Calculated band gaps for crystals of space group C2/m

We calculated the band gaps of 9 crystals of space group C2/m with PBEsol, using Quantum ESPRESSO. The results are summarized in the table. The structures used here come from an earlier relaxation with PBE. The column for mean atomic mass needs no calculation, since the formula determines it.

```
crystal     mean atomic mass (u)  band gap (eV)
Ti3AlN4                    28.33           0.00
Cu2Pt                     107.39           0.00
Ti5Nb2N7                   37.37           0.00
FeH4Cl2O2                  18.09           0.00
Y9Sc2InN12                 48.87           0.44
Sc2Al3GaN6                 27.05           1.71
Ba2LaNbO6                  60.25           3.06
Ta2O5                      63.13           3.15
Mg2As2O7                   28.22           3.20
```

The crystals Ti3AlN4 and Mg2As2O7 have nearly the same mean atomic mass (28.33 u and 28.22 u), but clearly different values of the band gap: 0.00 eV and 3.20 eV. In this table, the mean atomic mass and the band gap show no clear relation to each other. Of the crystals listed, 4 contain oxygen. Their mean band gap is 2.35 eV, compared with 0.43 eV for the others. Not all of these crystals have necessarily been made. Calculations like these cannot tell, and some exist only on paper.